For 7 crystals of space group P3m1 that contain oxygen, the table gives the band gap and formation energy, as calculated with PBE in VASP. The mean atomic mass follows directly from the formula and was not calculated.

```
crystal    mean atomic mass (u)  band gap (eV)  formation energy (eV/atom)
CdCo2O3                      46           0.00                      -0.727
ZrTi3O8                      30           3.38                      -3.088
Zn2CdHgO4                    63           0.00                      -0.961
MgSn5O6                      59           0.85                      -1.217
SrSnO3                       51           0.33                      -1.898
LiLaO2                       44           2.12                      -2.716
TaWCO                        98           0.00                      -0.495
```

Band gap and formation energy mostly run opposite: a larger band gap usually means a lower formation energy. An exception: the band gap of MgSn5O6 is larger than that of SrSnO3 (0.85 eV against 0.33 eV), but its formation energy is higher (-1.217 eV/atom against -1.898 eV/atom).